**Computed density, formation energy and volume per atom for crystals that contain tantalum**

The values in this table come from PET-OMAD-S calculations in UPET 0.3.1 and cover the density, formation energy and volume per atom of 11 crystals that contain tantalum. We take the mean atomic mass from the formula, not from the calculations.

<table>
<tr><th>crystal</th><th>structure</th><th>density (g/cm³)</th><th>formation energy (eV/atom)</th><th>mean atomic mass (u)</th><th>volume per atom (Å³)</th></tr>
<tr><td>TaNbAs2</td><td>Cm</td><td>10.08</td><td>−0.4321</td><td>105.9</td><td>17.5</td></tr>
<tr><td>HfTaSi</td><td>P4/nmm</td><td>12.29</td><td>−0.6954</td><td>129.2</td><td>17.4</td></tr>
<tr><td>TaAs</td><td>I4_1md</td><td>12.44</td><td>−0.5991</td><td>127.9</td><td>17.1</td></tr>
<tr><td>ZrTaSi2</td><td>Pmc2_1</td><td>8.50</td><td>−0.7681</td><td>82.1</td><td>16.0</td></tr>
<tr><td>TaPtSi2</td><td>P4/mmm</td><td>12.53</td><td>−0.5131</td><td>108.0</td><td>14.3</td></tr>
<tr><td>TiTa2MoC2</td><td>P3m1</td><td>11.28</td><td>−0.5791</td><td>88.3</td><td>13.0</td></tr>
<tr><td>HfTaC2</td><td>P4/mmm</td><td>13.84</td><td>−0.8893</td><td>95.9</td><td>11.5</td></tr>
<tr><td>ScTaC2</td><td>Fd-3m</td><td>9.06</td><td>−0.7620</td><td>62.5</td><td>11.4</td></tr>
<tr><td>Zr2TaNb2N5</td><td>R3m</td><td>9.38</td><td>−1.4854</td><td>61.9</td><td>11.0</td></tr>
<tr><td>TaNb5N6</td><td>Pmm2</td><td>9.47</td><td>−1.3566</td><td>60.8</td><td>10.7</td></tr>
<tr><td>HfTaVC3</td><td>P-3m1</td><td>11.67</td><td>−0.7165</td><td>74.4</td><td>10.6</td></tr>
</table>

In general, the mean atomic mass rises with the density, although not in every case. Counter to this tendency, the mean atomic mass of HfTaC2 (95.9 u) is lower than that of HfTaSi (129.2 u), even though the density of HfTaC2 is higher (13.84 g/cm³ vs 12.29 g/cm³). Density equals the mean atomic mass over the volume per atom. For HfTaSi the volume per atom is 17.4 Å³, for HfTaC2 it is 11.5 Å³, and this gap is large enough that HfTaSi ends up less dense despite its heavier atoms. Among the 3 crystals that contain hafnium, the mean density is 12.60 g/cm³, against 10.34 g/cm³ for all other entries. Of all entries, HfTaC2 reaches the highest density (13.84 g/cm³), while ZrTaSi2 shows the lowest (8.50 g/cm³).